Crystals of space group P-1 that contain nitrogen: lattice parameter b, mean nearest-neighbour distance and lattice parameter c

Below you'll find 8 crystals of space group P-1 that contain nitrogen with their lattice parameter b, mean nearest-neighbour distance and lattice parameter c. These are calculated values. The method was PBEsol, run in VASP.

| crystal | b (Å) | mean nearest-neighbour distance (Å) | c (Å) |
|---|---|---|---|
| Sc6Al3Ga2InN12 | 6.21 | 2.13 | 6.85 |
| Sc6Al4GaInN12 | 6.83 | 2.11 | 6.84 |
| Hf2NbVN4 | 6.20 | 2.11 | 6.27 |
| Sc3Al2InN6 | 6.90 | 2.11 | 7.59 |
| Zr7N4O8 | 6.19 | 2.09 | 6.38 |
| Sr2CrN3 | 5.92 | 2.03 | 6.60 |
| La2C2BrN4Cl | 7.60 | 1.85 | 8.01 |
| LaBN2 | 6.83 | 1.71 | 7.76 |

The lattice parameter c of La2C2BrN4Cl is the largest here, 8.01 Å. The lattice parameter c of Hf2NbVN4 is the smallest, 6.27 Å. Crystals with a larger lattice parameter b mostly have a larger lattice parameter c as well. It is a tendency, not a strict rule. Hf2NbVN4 is one case that doesn't fit. Its lattice parameter b of 6.20 Å is larger than the 5.92 Å of Sr2CrN3. Its lattice parameter c of 6.27 Å is smaller than the 6.60 Å of Sr2CrN3.